We calculated the mean nearest-neighbour distance and work function of 13 films that contain gold at the PBE level with SIESTA. The values are listed in the table below.

| crystal | crystal structure | film | mean nearest-neighbour distance (Å) | work function (eV) |
|---|---|---|---|---|
| LaAu(110) | – | 10 Å, La at the surface | 3.13 | 2.16 |
| Ag2Au3(111) | – | 12 Å, Ag at the surface | 2.90 | 4.57 |
| Au3Pt2(111) | – | 12 Å, Pt at the surface | 2.88 | 5.97 |
| Ag2Au3Hg(11-20) | – | 9 Å, Hg at the surface | 2.87 | 3.81 |
| AuSn(10-10) | NiAs type | 11.5 Å | 2.85 | 4.15 |
| Au3Pd2(111) | – | 12 Å, Pd at the surface | 2.85 | 5.15 |
| Mg2AgAu(110) | – | 9 Å, Ag at the surface | 2.82 | 3.77 |
| CrAu4(110) | I4/m | 9.2 Å | 2.82 | 4.68 |
| Au2Pd(001) | I4/mmm | 11.8 Å | 2.80 | 4.78 |
| AgAu2Pd3(11-20) | – | 8 Å, Ag at the surface | 2.76 | 4.40 |
| Zn2Au3(001) | – | 7 Å, Zn at the surface | 2.69 | 3.56 |
| Cu2Au3(001) | – | 7 Å, Cu at the surface | 2.63 | 4.43 |
| Cu3Au2Sn10(110) | – | 8 Å, Au at the surface | 2.63 | 4.00 |

Across the table, the work function is largest for Au3Pt2(111) (5.97 eV) and smallest for LaAu(110) (2.16 eV). The data do not reveal any clear connection between the mean nearest-neighbour distance and the work function. A similar mean nearest-neighbour distance does not imply a similar work function: Au3Pt2(111) and Ag2Au3Hg(11-20) have a mean nearest-neighbour distance of 2.88 Å and 2.87 Å respectively, whereas their work functions are 5.97 eV and 3.81 eV.